A comparison of reflectance at 589 nm, onset of strong absorption and minimum direct gap across crystals that contain aluminium

Using r2SCAN in VASP 6.6.1, I worked out the reflectance at 589 nm, onset of strong absorption and minimum direct gap for 13 crystals that contain aluminium, and these calculated values make up the table below.

<table>
<tr><th>crystal</th><th>structure</th><th>reflectance at 589 nm (%)</th><th>onset of absorption above 10 per μm (eV)</th><th>minimum direct gap (eV)</th></tr>
<tr><td>La2ScAlO6</td><td>R-3</td><td>13.75</td><td>5.186</td><td>4.95</td></tr>
<tr><td>LaScAl2O6</td><td>P-3m1</td><td>11.28</td><td>5.052</td><td>4.27</td></tr>
<tr><td>LaAlO3</td><td>cubic perovskite</td><td>13.02</td><td>5.189</td><td>4.14</td></tr>
<tr><td>YAlO3</td><td>cubic perovskite</td><td>12.42</td><td>5.245</td><td>4.04</td></tr>
<tr><td>LaAl2BiO6</td><td>P-3m1</td><td>13.62</td><td>4.283</td><td>2.98</td></tr>
<tr><td>AlCuO2</td><td>P6_3/mmc</td><td>18.15</td><td>2.929</td><td>2.87</td></tr>
<tr><td>Al2Te3</td><td>I4_1md</td><td>22.35</td><td>3.191</td><td>2.33</td></tr>
<tr><td>AlCuS2</td><td>I-42d</td><td>20.70</td><td>3.422</td><td>2.30</td></tr>
<tr><td>AlCuS2</td><td>P6_3/mmc</td><td>23.34</td><td>2.874</td><td>1.98</td></tr>
<tr><td>AlAgSe2</td><td>I-42d</td><td>21.80</td><td>3.297</td><td>1.78</td></tr>
<tr><td>AlGa2Ag3S6</td><td>P31c</td><td>28.80</td><td>2.470</td><td>1.68</td></tr>
<tr><td>AlCuSe2</td><td>P6_3/mmc</td><td>25.98</td><td>2.685</td><td>1.54</td></tr>
<tr><td>AlAgS2</td><td>Amm2</td><td>20.27</td><td>3.134</td><td>0.58</td></tr>
</table>

Of the crystals in the table, AlGa2Ag3S6 has the highest reflectance at 589 nm (28.80 %) and LaScAl2O6 has the lowest reflectance at 589 nm (11.28 %). The data suggest that the reflectance at 589 nm tends to decrease as the onset of strong absorption increases, even if not every crystal follows this.

One exception concerns AlAgSe2 and AlCuO2. The onset of strong absorption is higher for AlAgSe2 (3.297 eV) than for AlCuO2 (2.929 eV), while the reflectance at 589 nm of AlAgSe2, at 21.80 %, is higher than that of AlCuO2, at 18.15 %. A further exception is found with LaAlO3 and LaScAl2O6. Here LaAlO3 has the higher onset of strong absorption (5.189 eV against 5.052 eV), yet its reflectance at 589 nm is higher than that of LaScAl2O6 (13.02 % against 11.28 %). For the 6 crystals that contain oxygen, the average reflectance at 589 nm comes to 13.71 %, against 23.32 % for the remaining crystals.

These results do not show whether all of the crystals can be made in practice, and some of them have only been proposed on paper.